For 12 films with (110) faces, the mean nearest-neighbour distance and surface energy were calculated with PBEsol in GPAW. The results follow.

<table>
<tr><th>crystal</th><th>crystal structure</th><th>film</th><th>mean nearest-neighbour distance (Å)</th><th>surface energy (J/m²)</th></tr>
<tr><td>CoCu3(110)</td><td>P4/mmm</td><td>5.2 Å</td><td>2.45</td><td>2.0</td></tr>
<tr><td>CuIr(110)</td><td>P4/mmm</td><td>3.8 Å</td><td>2.51</td><td>2.6</td></tr>
<tr><td>YInN2(110)</td><td>P4/mmm</td><td>7.1 Å</td><td>2.32</td><td>1.0</td></tr>
<tr><td>KCl(110)</td><td>CsCl type</td><td>13.2 Å</td><td>3.21</td><td>0.2</td></tr>
<tr><td>CsLaSi4(110)</td><td>C222_1</td><td>6.7 Å</td><td>2.69</td><td>0.2</td></tr>
<tr><td>CoNiSiGe(110)</td><td>Pmm2</td><td>4.4 Å</td><td>2.31</td><td>1.3</td></tr>
<tr><td>FeCoPd(110)</td><td>I4mm</td><td>7.8 Å</td><td>2.41</td><td>2.2</td></tr>
<tr><td>SrB6(110)</td><td>Pm-3m</td><td>5.9 Å</td><td>1.85</td><td>3.0</td></tr>
<tr><td>InP(110)</td><td>zinc blende</td><td>4.2 Å</td><td>2.48</td><td>0.6</td></tr>
<tr><td>Hg2TeSe(110)</td><td>Pmc2_1</td><td>3.9 Å</td><td>2.64</td><td>0.1</td></tr>
<tr><td>TiAlCoRh(110)</td><td>P4mm</td><td>8.5 Å</td><td>2.46</td><td>1.9</td></tr>
<tr><td>InSb(110)</td><td>zinc blende</td><td>4.6 Å</td><td>2.78</td><td>0.4</td></tr>
</table>

The surface energy and the mean nearest-neighbour distance broadly move in opposite directions across the table. CuIr(110) and YInN2(110) depart from this. CuIr(110) has the higher surface energy (2.6 J/m² against 1.0 J/m²), yet its mean nearest-neighbour distance is larger (2.51 Å against 2.32 Å). SrB6(110) shows the highest surface energy of the set, 3.0 J/m², and Hg2TeSe(110) the lowest, 0.1 J/m².